A table of net spin moment per atom and band gap for single layers that contain selenium

Calculated net spin moment per atom and band gap are given for 12 single layers that contain selenium, using HSE06 as implemented in VASP 6.6.1. The structures used here come from relaxations with PBE.

```
crystal	net moment per atom (μB)	band gap (eV)
MnBi2Se4	0.71	1.42
La2MnTe2Se2	0.71	2.23
V2TeSe3	0.33	0.40
MnBi2Te2Se2	0.71	1.37
CoMoSe2S2	0.17	0.00
ZrTaMoSe6	0.32	0.00
MnSb2Te2Se2	0.71	1.05
HfVTe2Se2	0.30	0.00
VSbSe4	0.24	0.00
VSn2Se2S4	0.11	0.00
ZrVSe4	0.20	0.00
CrMoGe2Se6	0.60	1.48
```

The 4 crystals that contain manganese have a mean net spin moment per atom of 0.71 μB, the others 0.28 μB. The data show a tendency for band gap to be larger where net spin moment per atom is larger. Compared with CrMoGe2Se6, MnSb2Te2Se2 has a larger net spin moment per atom (0.71 μB versus 0.60 μB) and yet a smaller band gap (1.05 eV versus 1.48 eV).